This table holds calculated values of the volume per atom, formation energy and lattice parameter c for 10 crystals of space group Pmmm that contain carbon. All calculations used LDA and were run in VASP 6.6.1.

| crystal | volume per atom (Å³) | formation energy (eV/atom) | c (Å) |
|---|---|---|---|
| TiTa3C4 | 10.6 | -0.7730 | 6.20 |
| Ta3MoC4 | 10.6 | -0.4725 | 6.21 |
| ZrTa3C4 | 11.2 | -0.7486 | 6.33 |
| Si2SnCO8 | 8.6 | -1.6881 | 6.17 |
| Zn3SeC | 15.2 | 0.2809 | 5.85 |
| Ti4CN3 | 9.2 | -1.8966 | 5.95 |
| Zn3TeC | 16.7 | 0.3844 | 6.45 |
| HfTa3C4 | 11.1 | -0.7805 | 6.31 |
| Zn3CS | 14.4 | 0.1967 | 5.58 |
| Mg2Co3Ni3C2 | 10.2 | -0.1943 | 7.35 |

In most cases, the crystal with the larger volume per atom also has the higher formation energy. Compare HfTa3C4 and Mg2Co3Ni3C2: HfTa3C4 has a larger volume per atom, 11.1 Å³ against 10.2 Å³, and still its formation energy of -0.7805 eV/atom is lower than the -0.1943 eV/atom of Mg2Co3Ni3C2. The mean formation energy is 0.2873 eV/atom among the 3 crystals that contain zinc and -0.9362 eV/atom among all others.